The following table gives the calculated minimum direct gap and electron affinity of 13 films with (001) faces. The calculations were carried out with PBEsol in SIESTA 5.4.2. Relaxation of the crystal structures had been carried out with r2SCAN before the present calculations were made.

| crystal | crystal structure | film | minimum direct gap (eV) | electron affinity (eV) |
|---|---|---|---|---|
| MgH2(001) | rutile | 9.0 Å | 4.2 | 2.00 |
| HfTiO4(001) | C2/m | 19.4 Å | 3.2 | 3.53 |
| LuVO4(001) | I4_1/a | 5.5 Å | 3.0 | 4.32 |
| Ta2O5(001) | C2/c | 10.7 Å | 2.9 | 5.24 |
| MgZnO2(001) | I4_1/amd | 4.3 Å | 2.8 | 2.93 |
| TaInO4(001) | P2/c | 5.2 Å | 2.7 | 4.13 |
| TiO2(001) | I4_1/amd | 4.8 Å | 2.1 | 4.08 |
| AgReO4(001) | I4_1/a | 8.5 Å | 2.1 | 5.13 |
| YWN3(001) | C2/c | 5.8 Å | 1.7 | 3.42 |
| Cu2S(001) | P4_32_12 | 10.4 Å | 1.2 | 3.50 |
| NaSb(001) | P2_1/c | 11.0 Å | 0.9 | 2.36 |
| ZnSb(001) | Pbca | 12.1 Å | 0.7 | 4.16 |
| Sr2PdO3(001) | Immm | 12.7 Å | 0.3 | 2.24 |

The values of the electron affinity are scattered without apparent order when they are set against the minimum direct gap. The largest minimum direct gap in the table is found for MgH2(001) (4.2 eV), and the smallest minimum direct gap for Sr2PdO3(001) (0.3 eV).